### A table of crystals of space group I2_12_12_1 with effective hole mass, lattice parameter b and lattice parameter a

This table lists 10 crystals of space group I2_12_12_1. For each one it gives the effective hole mass, lattice parameter b and lattice parameter a. All values were calculated with PBE in VASP. We cannot tell from these calculations whether each crystal can actually be made. Some exist only on paper.

| crystal | hole mass (mₑ) | b (Å) | a (Å) |
|---|---|---|---|
| GaBP2 | 0.32 | 5.122 | 5.0126 |
| Al4AsP3 | 0.32 | 5.562 | 5.5612 |
| ZnSiAsP | 0.21 | 5.565 | 5.5184 |
| LiGaSeS | 0.51 | 5.826 | 5.6899 |
| AlGaSbAs | 0.11 | 5.990 | 5.9853 |
| AlCuAsBr | 0.73 | 6.108 | 5.9078 |
| ZrSeS | 1.33 | 6.319 | 6.1591 |
| LiInTeSe | 0.39 | 6.378 | 6.1874 |
| SiTeS | 0.77 | 6.447 | 5.7890 |
| HfSnS4 | 1.33 | 7.156 | 7.1409 |

Now compare the effective hole mass with the lattice parameter b. A larger effective hole mass mostly comes with a larger lattice parameter b. Here's an exception. The effective hole mass of GaBP2, 0.32 mₑ, is larger than the 0.11 mₑ of AlGaSbAs. Even so, the lattice parameter b of GaBP2 is smaller: 5.122 Å, where AlGaSbAs has 5.990 Å. Split the table. The 4 crystals that contain sulfur have a mean effective hole mass of 0.99 mₑ. The others have 0.35 mₑ.